Below are the density and maximum zone-centre phonon frequency without LO shift of 9 crystals that contain aluminium. They were calculated with PET-MAD-S 1.6. The program was UPET. The column for mean atomic mass needs no calculation. It is taken from the chemical formula.

```
crystal     structure  density (g/cm³)  max. phonon at Γ, no LO shift (cm⁻¹)  mean atomic mass (u)
ZrTaAl2          P3m1              7.4                                379.62                 81.53
AlBSb2            R3m              4.9                                549.63                 70.33
Al3B2AsN6        P3m1              3.9                               1064.34                 21.79
LaSc2AlN4       I-4m2              5.1                                632.55                 38.98
LaSc4Al2N7       I4mm              4.8                                774.93                 33.62
AlGaMo6          Pm-3              9.2                                331.95                 84.05
AlBP2            P3m1              2.6                                697.07                 24.93
Al4Sb3As        P-43m              4.1                                346.77                 68.52
Al3PN4           P3m1              3.3                                804.16                 20.99
```

Where the mean atomic mass is higher, the maximum zone-centre phonon frequency without LO shift is usually lower. ZrTaAl2 and Al4Sb3As go against this tendency. The mean atomic mass of ZrTaAl2 is higher, at 81.53 u against 68.52 u. Yet its maximum zone-centre phonon frequency without LO shift is higher, at 379.62 cm⁻¹ against 346.77 cm⁻¹. Al3B2AsN6 has the highest maximum zone-centre phonon frequency without LO shift in the table, at 1064.34 cm⁻¹. AlGaMo6 has the lowest, at 331.95 cm⁻¹. Consider the 4 crystals that contain nitrogen. Their maximum zone-centre phonon frequency without LO shift has a mean of 818.99 cm⁻¹. The other crystals have a mean maximum zone-centre phonon frequency without LO shift of 461.01 cm⁻¹.